## Electron affinity, band gap and mean nearest-neighbour distance of films with (10-10) faces that contain nitrogen

The table lists electron affinity, band gap and mean nearest-neighbour distance for 7 films with (10-10) faces that contain nitrogen. All values are calculated with PBEsol in Quantum ESPRESSO 7.5.

| crystal | crystal structure | film | electron affinity (eV) | band gap (eV) | mean nearest-neighbour distance (Å) |
|---|---|---|---|---|---|
| ZrCdN2(10-10) | R-3m | 3.8 Å | 4.35 | 0.17 | 2.142 |
| InN(10-10) | wurtzite | 12.3 Å | 4.99 | 0.20 | 2.104 |
| Li3N(10-10) | P6/mmm | 12.5 Å | 1.90 | 0.93 | 2.003 |
| AlGa3In2N6(10-10) | P31m | 4.9 Å | 4.45 | 0.74 | 1.910 |
| AlN(10-10) | wurtzite | 16.2 Å | 2.94 | 2.78 | 1.858 |
| Al5GaN6(10-10) | – | 9 Å, Al at the surface | 3.08 | 2.82 | 1.849 |
| BN(10-10) | wurtzite | 13.2 Å | 2.71 | 3.76 | 1.518 |

Band gap is largest for BN(10-10) (3.76 eV) and smallest for ZrCdN2(10-10) (0.17 eV). On the whole, the larger the band gap, the smaller the mean nearest-neighbour distance. For Li3N(10-10) the band gap is larger than for AlGa3In2N6(10-10) (0.93 eV, 0.74 eV), but the mean nearest-neighbour distance is larger (2.003 Å, 1.910 Å).